Sheets that contain cadmium compared by mean nearest-neighbour distance, band gap and interlayer binding energy

This table contains calculated values of mean nearest-neighbour distance, band gap and interlayer binding energy for 6 sheets that contain cadmium. All calculations were done in VASP 6.6.1 using PBE+D3(BJ).

| crystal | form | mean nearest-neighbour distance (Å) | band gap (eV) | binding energy of the two layers (J/m²) |
|---|---|---|---|---|
| CdF2 | parallel, F over a deeper F | 2.280 | 3.47 | 0.1984 |
| Cd2PCl | parallel, Cd over Cd | 2.547 | 0.00 | 0.2491 |
| Sc2CdSe4 | parallel, Se over a deeper Se | 2.554 | 1.29 | 0.2849 |
| Cd2AsBr | parallel, Cd over Br | 2.647 | 0.00 | 0.2671 |
| CdCl2 | turned 180°, Cl over Cd | 2.657 | 3.75 | 0.1810 |
| CdI2 | turned 180°, I over a deeper I | 3.003 | 2.31 | 0.2134 |

The interlayer binding energy is highest for Sc2CdSe4 (0.2849 J/m²) and lowest for CdCl2 (0.1810 J/m²). The interlayer binding energy and the band gap tend to change in opposite directions: crystals with a higher interlayer binding energy mostly have a smaller band gap. This does not hold for Sc2CdSe4 and Cd2PCl: Sc2CdSe4 has the higher interlayer binding energy of the two, 0.2849 J/m² compared with 0.2491 J/m², while its band gap of 1.29 eV is larger than the 0.00 eV of Cd2PCl.